### Results for crystals that contain ruthenium: minimum optical phonon frequency, formation energy and Debye temperature

Below are the minimum optical phonon frequency, formation energy and Debye temperature of 8 crystals that contain ruthenium, all calculated with SevenNet-l3i5 in SevenNet 0.13.0.

| crystal | structure | min. optical phonon at Γ (cm⁻¹) | formation energy (eV/atom) | elastic Debye temperature (K) |
|---|---|---|---|---|
| RuGe3O8 | Immm | 137.91 | -1.3979 | 653.2 |
| Pd3Ru | Cu3Au type | 110.35 | 0.2178 | 303.6 |
| Ru2SiGe | P2_1 | 99.02 | -0.4601 | 325.3 |
| AlCuRu2 | I-4m2 | 87.17 | -0.1393 | 274.4 |
| Al4Co3Ni2Ru3 | P2/m | 75.01 | -0.3957 | 436.1 |
| IrRu11 | Pmm2 | 60.25 | -0.0117 | 364.8 |
| Cu3Ru2 | R-3m | 43.94 | 0.1492 | 315.0 |
| BaLaRu2O6 | Fm-3m | -234.33 | -1.8362 | 394.2 |

Looking at Debye temperature, RuGe3O8 comes out highest at 653.2 K and AlCuRu2 lowest at 274.4 K. Broadly speaking, a crystal with a higher formation energy has a lower Debye temperature, but the pattern is not strict. Cu3Ru2 doesn't follow this. Its formation energy is higher than that of AlCuRu2 (0.1492 eV/atom against -0.1393 eV/atom), yet its Debye temperature, 315.0 K, is higher than the 274.4 K of AlCuRu2.

If a phonon frequency in the table is negative, read it as imaginary. That means the structure isn't stable in the form shown.